**Computed minimum direct gap, maximum zone-centre phonon frequency without LO shift and mean nearest-neighbour distance of crystals of two elements**

We calculated the minimum direct gap, maximum zone-centre phonon frequency without LO shift and mean nearest-neighbour distance of 10 crystals of two elements with PBEsol, using the unnamed plane-wave code, and collected the results in the table below.

```json
[
  {"crystal": "CaTe", "structure": "P6_3/mmc", "minimum direct gap (eV)": 2.34, "max. phonon at Γ, no LO shift (cm⁻¹)": 179, "mean nearest-neighbour distance (Å)": 3.083},
  {"crystal": "ZnTe", "structure": "R3m", "minimum direct gap (eV)": 1.25, "max. phonon at Γ, no LO shift (cm⁻¹)": 199, "mean nearest-neighbour distance (Å)": 2.625},
  {"crystal": "Si3Ge5", "structure": "R3m", "minimum direct gap (eV)": 0.49, "max. phonon at Γ, no LO shift (cm⁻¹)": 469, "mean nearest-neighbour distance (Å)": 2.400},
  {"crystal": "GaS", "structure": "Pnnm", "minimum direct gap (eV)": 2.15, "max. phonon at Γ, no LO shift (cm⁻¹)": 389, "mean nearest-neighbour distance (Å)": 2.322},
  {"crystal": "BeSe", "structure": "zinc blende", "minimum direct gap (eV)": 4.28, "max. phonon at Γ, no LO shift (cm⁻¹)": 509, "mean nearest-neighbour distance (Å)": 2.221},
  {"crystal": "FeP2", "structure": "Pnnm", "minimum direct gap (eV)": 0.68, "max. phonon at Γ, no LO shift (cm⁻¹)": 495, "mean nearest-neighbour distance (Å)": 2.214},
  {"crystal": "ZrO2", "structure": "Pbca", "minimum direct gap (eV)": 3.80, "max. phonon at Γ, no LO shift (cm⁻¹)": 780, "mean nearest-neighbour distance (Å)": 2.051},
  {"crystal": "MgF2", "structure": "rutile", "minimum direct gap (eV)": 6.89, "max. phonon at Γ, no LO shift (cm⁻¹)": 500, "mean nearest-neighbour distance (Å)": 1.990},
  {"crystal": "BeO", "structure": "rock salt", "minimum direct gap (eV)": 8.60, "max. phonon at Γ, no LO shift (cm⁻¹)": 99, "mean nearest-neighbour distance (Å)": 1.810},
  {"crystal": "CO2", "structure": "P2_1/c", "minimum direct gap (eV)": 6.28, "max. phonon at Γ, no LO shift (cm⁻¹)": 1410, "mean nearest-neighbour distance (Å)": 1.367}
]
```

The mean nearest-neighbour distance is largest for CaTe (3.083 Å) and smallest for CO2 (1.367 Å). Crystals with a larger mean nearest-neighbour distance tend to have a smaller minimum direct gap, though not in every case. For CaTe against FeP2 it works the other way: the larger mean nearest-neighbour distance belongs to CaTe (3.083 Å against 2.214 Å), but the minimum direct gap of CaTe is larger (2.34 eV against 0.68 eV). For BeSe the mean nearest-neighbour distance is 2.221 Å and for FeP2 it is 2.214 Å, which is nearly the same. The minimum direct gaps differ clearly, though, at 4.28 eV and 0.68 eV.